For 21 crystals of four elements, the band gap and c-axis lattice thermal conductivity at 300 K were determined by calculation. The method was r2SCAN and the code was the unnamed code.

| crystal | structure | band gap (eV) | c-axis lattice thermal conductivity at 300 K (W/(m K)) |
|---|---|---|---|
| In6Sb2AsP3 | P3m1 | 0.0 | 7 |
| Cu2HgGeTe4 | I-42m | 0.0 | 2 |
| Ga3InSb2As2 | P3m1 | 0.0 | 16 |
| TlCd2AgSe4 | I-42m | 0.2 | 2 |
| GaCuHg2S4 | I-4 | 0.2 | 1 |
| Cu2ZnSnS4 | P-42m | 0.2 | 9 |
| Zn2SiGeSb4 | I-4 | 0.4 | 17 |
| AlIn5As2P4 | P3m1 | 0.4 | 9 |
| AlGaSbP | P3m1 | 0.7 | 24 |
| AlGa5As2P4 | P3m1 | 0.7 | 17 |
| CdAg2SiSe4 | I-42m | 0.8 | 0 |
| AlGa2In2N5 | I-4m2 | 1.2 | 46 |
| Zn3Cd2SeS4 | I-4m2 | 1.8 | 4 |
| AlGa2In2P5 | I-4m2 | 1.8 | 24 |
| Mg2ZnCdSe4 | P3m1 | 1.9 | 5 |
| Al2GaInP4 | P-4m2 | 1.9 | 23 |
| Mg2Zn2CdSe5 | I-4m2 | 2.0 | 5 |
| AlGaIn2O6 | P-6m2 | 2.5 | 19 |
| Mg2ZnCdS4 | P3m1 | 2.5 | 6 |
| Ba2HfTiO6 | P4mm | 2.9 | 7 |
| HfTiGe2O8 | I-4 | 3.0 | 4 |

AlGa2In2N5 shows the highest c-axis lattice thermal conductivity at 300 K of the set (46 W/(m K)). At the other end lies CdAg2SiSe4, with 0 W/(m K). The c-axis lattice thermal conductivity at 300 K and the band gap do not appear to be related in any systematic way here. Averaged over the 7 crystals that contain aluminium, the c-axis lattice thermal conductivity at 300 K is 23 W/(m K). For the other crystals the mean is 6 W/(m K).